This section records the mean nearest-neighbour distance and surface energy calculated for 11 films with (11-20) faces. All values came from PET-OMat-S calculations carried out in UPET 0.3.1.

| crystal | crystal structure | film | mean nearest-neighbour distance (Å) | surface energy (J/m²) |
|---|---|---|---|---|
| MoN(11-20) | WC type | 8.6 Å | 2.1187 | 1.7 |
| B3BiSbAs(11-20) | P3m1 | 7.3 Å | 2.1650 | 0.9 |
| TiS(11-20) | WC type | 9.8 Å | 2.4395 | 1.4 |
| Cu2AsCl(11-20) | P3m1 | 10.0 Å | 2.2954 | -0.1 |
| NiPd(11-20) | R-3m | 6.7 Å | 2.5199 | 1.7 |
| Ca2Y2As2C(11-20) | P-6m2 | 6.2 Å | 2.5558 | 0.8 |
| Fe3Ge2(11-20) | P-6m2 | 7.9 Å | 2.4042 | 1.5 |
| In3NiAg(11-20) | P3m1 | 7.0 Å | 2.7191 | 0.6 |
| CrCdSe2(11-20) | R3m | 6.2 Å | 2.5127 | 0.3 |
| MgZnO2(11-20) | P-6m2 | 5.2 Å | 1.9832 | 1.1 |
| Al2InP3(11-20) | P3m1 | 7.9 Å | 2.3811 | 0.7 |

Knowing the mean nearest-neighbour distance of a crystal in this table gave little indication of its surface energy. The 3 crystals that contain arsenic had a mean surface energy of 0.5 J/m², compared with 1.1 J/m² for the others.